## Calculated minimum direct gaps for crystals that contain titanium

The table below lists the minimum direct gaps of 17 crystals that contain titanium, calculated with revPBE in GPAW 26.7.0. All crystal structures had first been relaxed with PBE, and the calculations were then carried out on those structures. Unlike the other columns, the mean atomic mass is not calculated but simply read off from the formula.

| crystal | structure | mean atomic mass (u) | minimum direct gap (eV) |
|---|---|---|---|
| TiSnPb2O6 | Pmm2 | 67.70 | 1.944 |
| ZrTiPb2O6 | I4mm | 64.95 | 2.829 |
| ZrTiPb2O6 | Imm2 | 64.95 | 2.837 |
| ZrTiPb2O6 | R3m | 64.95 | 2.821 |
| Ba4ZrHf2TiO12 | I4mm | 61.87 | 2.761 |
| Ba3HfTi2O9 | Cmmm | 55.35 | 2.221 |
| Sr2TiPbO6 | P4/mmm | 52.63 | 0.871 |
| Ba2ZrTiO6 | Fm-3m | 50.97 | 2.330 |
| KSrTiBiO6 | F-43m | 47.96 | 0.747 |
| Sr2ZrTiO6 | Fm-3m | 41.03 | 2.461 |
| Sr2ZrTiO6 | P4/mmm | 41.03 | 2.171 |
| TiSnO4 | Pmn2_1 | 38.43 | 1.772 |
| ZrTiO4 | I4_1/amd | 33.85 | 3.417 |
| TiGeO4 | P2_1/c | 30.75 | 1.537 |
| TiO2 | I4_1/amd | 26.62 | 2.460 |
| MgTi2O5 | Cmc2_1 | 25.00 | 2.866 |
| MgTi2O5 | Cmcm | 25.00 | 2.882 |

The minimum direct gap is largest for ZrTiO4, where it reaches 3.417 eV, and smallest for KSrTiBiO6, where it comes to 0.747 eV. In this table, the mean atomic mass and the minimum direct gap show no clear relation to each other. The 4 crystals that contain strontium have a mean minimum direct gap of 1.562 eV, while the remaining ones average 2.514 eV.

Calculations of this type leave open whether all the crystals listed can be made, and some of them have so far existed only on paper.